For 12 tellurium vacancies, the gap between filled and empty levels and outward shift of the neighbours were calculated with PBE+D3(BJ) using VASP, and the results are collected in the following table.

| crystal | crystal structure | defect | gap between filled and empty levels (eV) | mean outward shift of neighbours (Å) |
|---|---|---|---|---|
| InTe | P-6m2 | Te vacancy (site 2 of 2), cell of 31 atoms | 0.00 | −0.35 |
| Ga3InTe2S2 | P3m1 | Te vacancy (site 2 of 2), cell of 31 atoms | 0.18 | −0.30 |
| BiTe | P-3m1 | Te vacancy (site 2 of 3), cell of 35 atoms | 0.13 | −0.26 |
| BiSb3Te5S | Cm | Te vacancy (site 3 of 5), cell of 29 atoms | 0.18 | −0.23 |
| BiTeCl | P6_3mc | Te vacancy, +1.6% biaxial strain in the (0001) plane, cell of 23 atoms | 0.71 | −0.23 |
| Bi4Te3 | R-3m | Te vacancy (3-fold site), cell of 27 atoms | 0.12 | −0.20 |
| Sb4Te3Se3 | C2/m | Te vacancy (6-fold site), cell of 29 atoms | 0.00 | −0.20 |
| Bi5SbTe6 | P3m1 | Te vacancy (site 2 of 6), cell of 35 atoms | 0.14 | −0.19 |
| Sb4Te5Se | Cm | Te vacancy (site 4 of 5), cell of 29 atoms | 0.14 | −0.16 |
| ScBi2SbTe6 | R3m | Te vacancy (site 2 of 6), cell of 29 atoms | 0.21 | −0.15 |
| Sb2Te3 | R-3m | Te vacancy (3-fold site), +2% biaxial strain in the (0001) plane, cell of 34 atoms | 0.20 | −0.09 |
| WMoTeS3 | P3m1 | Te vacancy (next to 3 Mo), cell of 35 atoms | 0.00 | −0.04 |

Comparing the gap between filled and empty levels with the outward shift of the neighbours across the table reveals no clear trend. Taking the 6 crystals that contain bismuth as one group, their mean gap between filled and empty levels comes to 0.25 eV, against 0.09 eV for all other crystals in the table.